We calculated the minimum direct gaps of 18 crystals that contain gallium. The method was optB88-vdW, and the program was SIESTA. Before these calculations, all structures had been relaxed with r2SCAN. The mean atomic mass is not a calculated result. It follows from the formula.

```
crystal             minimum direct gap (eV)  mean atomic mass (u)
Ba4Y2ScGaSe10 (Cm)                      1.2                    91
GaSnBr5 (Immm)                          0.9                    84
Ga2TeSeS (Cc)                           1.9                    76
AlGa4As5 (Imm2)                         0.7                    68
Ga2In2AsP3 (R3m)                        0.2                    67
Ga3In3AsP5 (P3m1)                       0.5                    65
GaIn3Cd2O8 (R-3m)                       1.1                    55
Al2Ga2SbP3 (Amm2)                       0.2                    51
Y6ScGaN8 (P2/m)                         0.4                    48
Ga2S3 (C2/m)                            0.4                    47
Mg2GaIn3O8 (R-3m)                       2.1                    42
GaN (rock salt)                         2.8                    42
Sc2Ga2InN5 (C2/m)                       2.0                    41
GaSnF5 (Immm)                           4.1                    40
GaAlP2 (R3m)                            2.0                    40
ScGaO3 (P6_3/mmc)                       3.0                    33
ScGaO3 (Pnma)                           4.3                    33
ScGaO3 (C2/m)                           4.0                    33
```

Of the crystals here, 5 contain oxygen. For them the mean minimum direct gap is 2.9 eV, against 1.3 eV for the others. The minimum direct gap and the mean atomic mass tend to move in opposite ways. A larger minimum direct gap usually comes with a lower mean atomic mass. Among the departures from this tendency is Ba4Y2ScGaSe10. Its minimum direct gap of 1.2 eV exceeds the 0.2 eV of Al2Ga2SbP3, whereas its mean atomic mass (91 u) is higher than the 51 u found for Al2Ga2SbP3.